The band gaps of 10 crystals that contain selenium were calculated with HSE06@PBE in GPAW and are gathered in the table that follows. Structural relaxation was done separately, with PBEsol, prior to the calculations reported here. The mean atomic mass needs no calculation of this kind, since it is fixed by the formula of each crystal.

| crystal | structure | band gap (eV) | mean atomic mass (u) |
|---|---|---|---|
| BePb4SeS4 | Cm | 1.16 | 105 |
| Zn2HgSe2S | I-4m2 | 1.38 | 87 |
| Zn2TeSe | P3m1 | 1.36 | 84 |
| Ge4Te2SeS | Cm | 0.41 | 82 |
| CsBSe3 | P2_1/c | 2.58 | 76 |
| Mg3Te2Se | I-4m2 | 2.97 | 68 |
| MgZn2Se3 | Imm2 | 2.71 | 65 |
| Mg4Se3S | Cm | 3.70 | 46 |
| SrSeO4 | F-43m | 4.77 | 38 |
| ZnH4SeN2 | P2_1 | 3.62 | 22 |

At 4.77 eV, the band gap of SrSeO4 is the largest listed, whereas that of Ge4Te2SeS, at 0.41 eV, is the smallest. Sorting the table by mean atomic mass shows the band gap changing in the opposite direction in most cases, if not in all. Compare Zn2HgSe2S with Ge4Te2SeS. The former has the higher mean atomic mass, 87 u against 82 u, but its band gap is larger, 1.38 eV against 0.41 eV. Taking only the 4 crystals that contain sulfur, the band gap averages 1.66 eV, whereas the others average 3.00 eV.